### The Poisson's ratio and transverse speed of sound of crystals with the antifluorite structure

This table covers 9 crystals with the antifluorite structure. Its columns show the Poisson's ratio and transverse speed of sound. Each value is the result of a calculation with PBE, done in VASP 6.6.1.

| crystal | Poisson's ratio | transverse speed of sound (km/s) |
|---|---|---|
| Ga2Au | 0.39 | 1.3 |
| Al2Au | 0.34 | 2.3 |
| Mg2Sn | 0.24 | 2.7 |
| Mg2Pb | 0.26 | 1.9 |
| Li2Te | 0.21 | 2.3 |
| Mg2Si | 0.17 | 4.8 |
| In2Pt | 0.36 | 1.6 |
| Li2S | 0.18 | 4.5 |
| Mg2Ge | 0.17 | 3.7 |

Mg2Si has the highest transverse speed of sound in the table, at 4.8 km/s. Ga2Au has the lowest, at 1.3 km/s. Crystals with a higher Poisson's ratio mostly have a lower transverse speed of sound. The rule is not strict, though. The tendency does not hold for Al2Au and Mg2Pb. With 0.34 against 0.26, Al2Au has the higher Poisson's ratio, but with 2.3 km/s against 1.9 km/s, its transverse speed of sound is higher. The series Mg2Si 4.8 km/s, Mg2Ge 3.7 km/s, Mg2Sn 2.7 km/s, Mg2Pb 1.9 km/s swaps one element for the next one down its group. The transverse speed of sound decreases at each step.